### Outward shift of the neighbours and defect formation energy across point defects in crystals that contain silicon

The table lists the outward shift of the neighbours and defect formation energy of 13 point defects in crystals that contain silicon, calculated with PBEsol in the unnamed code.

```
crystal      crystal structure                                                                        defect  mean outward shift of neighbours (Å)  defect formation energy (eV)
Si4GeC                    P3m1                                                   C vacancy, cell of 23 atoms                                  -1.3                         -1.18
Si9Ge                       Cm                             Ge-on-Si antisite (site 2 of 9), cell of 30 atoms                                   0.0                          0.03
WMoSi3Ge                  Amm2                                            W-on-Mo antisite, cell of 36 atoms                                   0.0                          0.51
ThTc2Si2                I4/mmm  Si-on-Tc antisite, +1.6% biaxial strain in the (001) plane, cell of 25 atoms                                   0.1                          0.59
NiSi2                   I4/mcm  Ni-on-Si antisite, +0.8% biaxial strain in the (001) plane, cell of 24 atoms                                   0.1                          0.61
LiAlSi                  P4/nmm                                           Li-on-Si antisite, cell of 24 atoms                                   0.1                          0.71
Ti3Co3SiGe2                P-6                   Co-on-Ge antisite (next to 3 Co and 6 Ti), cell of 27 atoms                                  -0.1                          1.81
Ti3CoNi4Si4                 Pm                                    Ni vacancy (site 2 of 4), cell of 23 atoms                                   0.0                          2.44
WSiGe                     C2/m                                                  Si vacancy, cell of 35 atoms                                   0.0                          2.46
WMo2Si6                   C222                                                   W vacancy, cell of 35 atoms                                  -0.1                          2.69
Si11Ge3                     Cm                                   Si vacancy (site 9 of 11), cell of 55 atoms                                  -0.4                          3.14
SiCO4                       P2                                     O vacancy (site 3 of 6), cell of 35 atoms                                  -0.2                          4.96
SiGe3O8                   C2/m                                    Ge vacancy (site 1 of 2), cell of 47 atoms                                   0.1                         11.47
```

For these crystals, defect formation energy and outward shift of the neighbours vary largely independently of one another. Of all entries, the defect formation energy is highest for the Ge vacancy in SiGe3O8, at 11.47 eV, and lowest for the C vacancy in Si4GeC, at -1.18 eV.

Each defect is taken to be neutral, and the reference for exchanged atoms is the pure elements.